**Crystals that contain calcium, computed minimum optical phonon frequency, maximum zone-centre phonon frequency without LO shift, electronic permittivity and band gap**

This table holds calculated minimum optical phonon frequency, maximum zone-centre phonon frequency without LO shift, electronic permittivity and band gap for 6 crystals that contain calcium. The calculations used PBEsol as implemented in the unnamed code.

```
crystal,structure,min. optical phonon at Γ (cm⁻¹),"max. phonon at Γ, no LO shift (cm⁻¹)",electronic relative permittivity,band gap (eV)
SrCa2O3,Immm,-193.1,534.4,3.87,2.8
BaCaSO,Cmcm,-96.1,578.2,4.77,2.0
CaTi2SnO6,P4mm,-45.5,863.3,6.04,1.1
CaTe,P6_3/mmc,55.1,178.8,5.12,1.8
CaMg2Sb2,P-3m1,77.9,244.0,10.69,0.7
CaC2,C2/m,92.7,1886.0,4.09,2.1
```

The ranking by the band gap is the ranking by the electronic permittivity reversed, for every crystal. Range of the band gap: from 0.7 eV for CaMg2Sb2 to 2.8 eV for SrCa2O3.

With PBEsol, calculated band gaps tend to come out smaller than in experiment. The table lists phonon frequencies, with imaginary ones written as negative numbers. A single imaginary frequency is enough to show that the structure is not stable in this form.